Computed change in volume per atom and distance to the site's neighbours for aluminium-doped crystals

For 16 aluminium-doped crystals, the change in volume per atom and distance to the site's neighbours were calculated with PET-OMat-S using UPET, and the results are given in the following table.

| crystal | crystal structure | defect | change in volume (%) | mean distance to neighbours (Å) |
|---|---|---|---|---|
| InPt5P | P4/mmm | Al-doped, cell of 28 atoms | -1.3 | 2.8135 |
| In2SiGeO7 | Cm | Al-doped, cell of 44 atoms | -0.1 | 1.7672 |
| CdS | I4/mmm | Al-doped, +3% biaxial strain in the (001) plane, cell of 32 atoms | -0.6 | 2.5088 |
| TiSn3S8 | R-3m | Al-doped, cell of 24 atoms | -2.6 | 2.4644 |
| MgZn3O4 | P3m1 | Al-doped, cell of 48 atoms | -0.3 | 1.8161 |
| SiC | zinc blende | Al-doped, cell of 54 atoms | 0.8 | 1.9866 |
| Zr5Si2C3 | R-3m | Al-doped, cell of 30 atoms | 1.1 | 2.9194 |
| NiPtSi2 | Pmn2_1 | Al-doped, cell of 32 atoms | 1.7 | 2.6776 |
| Ge2TeSe | P3m1 | Al-doped, cell of 36 atoms | -1.1 | 2.7740 |
| Si7Ge4Sn | Cm | Al-doped, cell of 36 atoms | 0.5 | 2.4473 |
| Si3Ge3N8 | P31c | Al-doped, cell of 28 atoms | 1.8 | 1.8531 |
| Hf3N4 | Fd-3m | Al-doped, cell of 28 atoms | -1.5 | 2.0067 |
| Sn3N4 | P6_3/m | Al-doped, cell of 28 atoms | -2.4 | 1.9018 |
| SiGeO4 | P-42_1m | Al-doped, cell of 24 atoms | 1.9 | 1.8932 |
| MgZnTe2 | R3m | Al-doped, cell of 32 atoms | 0.8 | 2.7101 |
| TiCd2SnO6 | R3 | Al-doped, cell of 40 atoms | -1.9 | 1.9591 |

Knowing the change in volume per atom of a crystal in this table gave little indication of its distance to the site's neighbours. The largest distance to the site's neighbours in the table was that of Al-doped Zr5Si2C3 (2.9194 Å), and the smallest was that of Al-doped In2SiGeO7 (1.7672 Å).